This table holds change in volume per atom, distance to the site's neighbours and maximum gap near the Fermi level for 12 point defects in crystals that contain phosphorus, each obtained from PBE calculations run in the unnamed plane-wave code.

| crystal | crystal structure | defect | change in volume (%) | mean distance to neighbours (Å) | max. gap near the Fermi level (eV) |
|---|---|---|---|---|---|
| Ga6AsP5 | Cm | Zn-doped, cell of 36 atoms | -0.237 | 2.409 | 0.593 |
| Al5Sb2As2P | Cm | Sn-doped, cell of 30 atoms | 0.026 | 2.659 | 0.448 |
| AlInP2 | P-4m2 | Mg-doped, cell of 32 atoms | 1.102 | 2.532 | 1.538 |
| GaP | zinc blende | 6.25% Mg | 0.990 | 2.490 | 1.514 |
| Al2GaInAsP3 | Cm | Mg-doped, cell of 48 atoms | 0.597 | 2.518 | 1.165 |
| SnP2O7 | P-1 | As-doped, cell of 40 atoms | 2.657 | 2.277 | 1.222 |
| LaPO4 | I4_1/amd | Cl-doped, cell of 36 atoms | 3.483 | 2.536 | 2.142 |
| Ga7Sb3As3P | P1 | Be-doped, cell of 28 atoms | -2.323 | 2.365 | 0.250 |
| Al2GaP3 | Cm | Zn-doped, cell of 24 atoms | -0.284 | 2.380 | 1.532 |
| GaInAsP | I2_12_12_1 | 12.5% Cd | -0.210 | 2.611 | 0.270 |
| B2PN | P-4m2 | 12.5% S | -0.167 | 1.917 | 0.540 |
| Ga2In3P5 | R3m | Mg-doped, cell of 30 atoms | -0.670 | 2.507 | 0.435 |

The change in volume per atom and the maximum gap near the Fermi level tend to increase together across the table. Compare Sn-doped Al5Sb2As2P with Zn-doped Al2GaP3: change in volume per atom 0.026 % and -0.284 %, maximum gap near the Fermi level 0.448 eV and 1.532 eV. Here the larger change in volume per atom comes with the smaller maximum gap near the Fermi level. Of all entries, Cl-doped LaPO4 reaches the largest change in volume per atom (3.483 %), while Be-doped Ga7Sb3As3P has the smallest (-2.323 %). The 7 crystals that contain gallium have a mean change in volume per atom of -0.305 %, the others one of 1.420 %.